### The density of states near the Fermi level, minimum optical phonon frequency and linear thermal expansion coefficient at 300 K of crystals of space group P4/mmm

We calculated the density of states near the Fermi level, minimum optical phonon frequency and linear thermal expansion coefficient at 300 K of 11 crystals of space group P4/mmm. The method was PBEsol, and the program was Quantum ESPRESSO 7.5. The results fill the table below.

```
crystal   DOS within 0.2 eV of the Fermi level (states/eV per atom)  min. optical phonon at Γ (cm⁻¹)  linear thermal expansion at 300 K (×10⁻⁶/K)
SrAuO2                                                        0.119                            45.89                                         19.9
SrAgO2                                                        0.158                            90.55                                         16.9
Al3Cu2Ir                                                      0.348                           100.89                                         13.0
TaNbMo2                                                       0.592                           119.88                                          5.5
Al2CuIr                                                       0.267                           121.03                                         12.0
PtWMo2                                                        0.804                           127.41                                          6.9
TaNbW2                                                        0.645                           143.06                                          5.3
Hf2CN                                                         0.216                           158.05                                          5.6
CuRu                                                          1.336                           166.82                                         10.8
VRh                                                           1.075                           178.35                                          8.9
TaNbC2                                                        0.335                           183.69                                          5.2
```

In most cases, the crystal with the higher minimum optical phonon frequency has the smaller linear thermal expansion coefficient at 300 K. Not every crystal fits. CuRu has a higher minimum optical phonon frequency than TaNbMo2, 166.82 cm⁻¹ against 119.88 cm⁻¹. Yet its linear thermal expansion coefficient at 300 K is larger, 10.8 ×10⁻⁶/K against 5.5 ×10⁻⁶/K. At the top for minimum optical phonon frequency stands TaNbC2, with 183.69 cm⁻¹. At the bottom stands SrAuO2, with 45.89 cm⁻¹.